# Computed densities of states near the Fermi level for crystals that contain titanium

We calculated the densities of states near the Fermi level of 12 crystals that contain titanium with PW91 as implemented in GPAW 26.7.0, and the table that follows reports the values obtained. Before these calculations, the crystal structures had been relaxed with r2SCAN. Unlike the other columns, the mean atomic mass was not calculated but derived from the formula of each crystal.

\begin{tabular}{lrrr}
\hline
crystal & structure & mean atomic mass (u) & DOS within 0.2 eV of the Fermi level (states/eV per atom) \\
\hline
Ti2TaRu4W & P4/mmm & 108 & 1.250 \\
Ti2TaRu4Mo & P4/mmm & 97 & 1.158 \\
Ti2TaAlRu4 & P4/mmm & 88 & 0.192 \\
HfTiW2Si4 & Pmm2 & 88 & 0.464 \\
HfTiMo2Si4 & Pmm2 & 66 & 0.549 \\
HfTiC2 & R-3m & 63 & 0.148 \\
ZrTi2WSi4 & Pmm2 & 60 & 0.570 \\
ZrHfTi2Si4 & Pmmm & 60 & 0.523 \\
ZrTi2MoSi4 & Pmm2 & 49 & 0.596 \\
ZrTiSi2 & Pmmm & 49 & 0.513 \\
Sr2LaTiO6 & Fm-3m & 46 & 0.767 \\
ZrTi2VSi4 & Pmm2 & 44 & 0.577 \\
\hline
\end{tabular}

The density of states near the Fermi level spans a range from 0.148 states/eV per atom for HfTiC2 up to 1.250 states/eV per atom for Ti2TaRu4W. Sorting the crystals by density of states near the Fermi level does not bring their mean atomic mass into any recognizable order. The 3 crystals that contain tantalum have a mean density of states near the Fermi level of 0.867 states/eV per atom, while the remaining crystals average 0.523 states/eV per atom.